**Calculated minimum direct gap, density and lattice parameter a of crystals with the zinc-blende structure**

For this exercise we took 11 crystals with the zinc-blende structure and calculated their minimum direct gap, density and lattice parameter a with rSCAN, using GPAW 26.7.0. The results are in the table. The mean atomic mass in the table was not a result of the calculations. It followed directly from the chemical formula.

```
crystal,minimum direct gap (eV),density (g/cm³),mean atomic mass (u),a (Å)
AlN,4.9,3.26,20.49,4.3691
BeS,6.2,2.36,20.54,4.8689
BP,3.6,2.98,20.89,4.5317
AlP,3.9,2.35,28.98,5.4719
ZnO,1.2,5.75,40.69,4.5469
SiGe,2.1,3.90,50.36,5.5540
AlAs,2.6,3.70,50.95,5.6785
AgCl,1.6,4.43,71.66,5.9877
SiSn,1.0,4.49,73.40,6.0095
AlSb,2.0,4.21,74.37,6.1690
GaSb,0.5,5.53,95.74,6.1263
```

Of all the crystals, ZnO had the highest density (5.75 g/cm³), while AlP had the lowest (2.35 g/cm³). The density and the minimum direct gap tended to move in opposite directions. Crystals whose density was higher mostly had a minimum direct gap that was smaller. Not all crystals followed this. Compared with BP, AlN had a higher density, 3.26 g/cm³ against 2.98 g/cm³, and still a larger minimum direct gap, 4.9 eV against 3.6 eV. With a density of 2.36 g/cm³, BeS was almost level with AlP at 2.35 g/cm³. The minimum direct gap, however, was 6.2 eV for BeS and 3.9 eV for AlP. For the series AlN 3.26 g/cm³, AlP 2.35 g/cm³, AlAs 3.70 g/cm³, AlSb 4.21 g/cm³, we replaced one element by the next one down its group. The density changed direction along the way.